# Electron affinity and band gap of films with (11-20) faces

Values of electron affinity and band gap for 7 films with (11-20) faces follow. They were calculated with PBE+D3 in CP2K 2026.2. Geometries come from a prior relaxation with PBE.

| crystal | crystal structure | film | electron affinity (eV) | band gap (eV) |
|---|---|---|---|---|
| LiMgH3(11-20) | R3c | 7.4 Å | 2.46 | 3.09 |
| GaInSb2(11-20) | P3m1 | 6.8 Å | 4.31 | 0.57 |
| In3Sb2P(11-20) | P3m1 | 4.5 Å | 3.67 | 1.31 |
| InN(11-20) | wurtzite | 5.4 Å | 4.83 | 0.37 |
| La2SO2(11-20) | P-3m1 | 4.1 Å | 1.73 | 2.80 |
| Ga2In2AsP3(11-20) | R3m | 8.2 Å | 3.92 | 1.32 |
| CsGeBr3(11-20) | R3m | 16.0 Å | 3.51 | 2.06 |

Of all entries, InN(11-20) has the largest electron affinity and La2SO2(11-20) the smallest electron affinity, at 4.83 eV and 1.73 eV. In most cases a crystal with a larger band gap has a smaller electron affinity. The trend does not hold for LiMgH3(11-20) and La2SO2(11-20). LiMgH3(11-20) has the larger band gap, 3.09 eV against 2.80 eV, but its electron affinity is larger, 2.46 eV against 1.73 eV.